## Computed maximum gap near the Fermi level, outward shift of the neighbours and defect formation energy of selected point defects in crystals that contain gallium

The maximum gap near the Fermi level, outward shift of the neighbours and defect formation energy of 20 point defects in crystals that contain gallium are given in the table below. None of these values is measured: each was calculated with PBEsol in the unnamed code.

```
crystal      crystal structure                                                                             defect  max. gap near the Fermi level (eV)  mean outward shift of neighbours (Å)  defect formation energy (eV)
Al4GaSbAs4                 R3m                                  Ga-on-Al antisite (site 3 of 4), cell of 40 atoms                                 0.4                                 0.001                         0.266
GaInAg2Se4                 I-4                                                       Se vacancy, cell of 31 atoms                                 0.6                                 0.139                         2.119
Ga2CdSe4                   I-4         Ga-on-Cd antisite, +3% biaxial strain in the (001) plane, cell of 35 atoms                                 1.1                                -0.093                         0.967
AlGa2InO6                   Cm                                          O vacancy (site 2 of 6), cell of 29 atoms                                 2.3                                -0.036                         2.962
ScGaCu2O4                P-3m1                                                Sc-on-Cu antisite, cell of 32 atoms                                 1.0                                 0.121                        -1.456
GaAlN2                     R3m                                                Ga-on-Al antisite, cell of 28 atoms                                 2.6                                 0.048                         1.722
Li2AlGaO4                 C2/m                                                       Al vacancy, cell of 31 atoms                                 4.6                                 0.161                        11.850
Ba2TaGaO6               P4/mmm                                O vacancy (next to 1 Ga and 1 Ta), cell of 29 atoms                                 0.7                                -0.190                         5.471
SrGa2Te2Se2               Cccm                                                       Ga vacancy, cell of 27 atoms                                 1.1                                -0.167                         2.858
AlGa3O6                     R3                                                Ga-on-Al antisite, cell of 40 atoms                                 3.2                                 0.052                         2.950
Lu3GaO6                    R-3                                         Ga vacancy (site 2 of 2), cell of 39 atoms                                 3.7                                 0.167                         9.100
AlGaO3                    C2/m                                                Al-on-Ga antisite, cell of 30 atoms                                 3.4                                -0.055                        -2.880
Sc2Ga2SiO8                C2/m                                                Ga-on-Sc antisite, cell of 39 atoms                                 3.2                                -0.106                         3.831
Mg2Al3GaO8                R-3m                                                Al-on-Mg antisite, cell of 28 atoms                                 3.9                                -0.123                         2.206
AlGa5As3P3                  Cm                                   As-on-P antisite (site 1 of 3), cell of 36 atoms                                 1.0                                 0.064                         0.187
Al3GaO6                     Cm                                         Al vacancy (site 2 of 3), cell of 29 atoms                                 3.5                                 0.084                        12.396
ZnAlGaSe4                  I-4                                                Ga-on-Al antisite, cell of 35 atoms                                 1.8                                 0.017                         0.613
Ga3AlAs4                    Cm  As vacancy (site 4 of 4), +1% biaxial strain in the (001) plane, cell of 31 atoms                                 0.5                                -0.236                         3.426
Al5GaP6                     Cm                                  Ga-on-Al antisite (site 3 of 5), cell of 48 atoms                                 1.5                                -0.004                         0.359
Al2GaInN4                P-42m                                                In-on-Al antisite, cell of 32 atoms                                 1.7                                 0.208                         3.101
```

- The outward shift of the neighbours ranges from -0.236 Å for the As vacancy in Ga3AlAs4 up to 0.208 Å for the In-on-Al antisite in Al2GaInN4.
- Knowing the maximum gap near the Fermi level of a crystal in this table does not say much about its outward shift of the neighbours.
- The mean outward shift of the neighbours is 0.104 Å for the 3 crystals that contain indium and -0.015 Å for all the others.

In these results the defects are neutral, and the energies correspond to atoms being exchanged with the pure elements.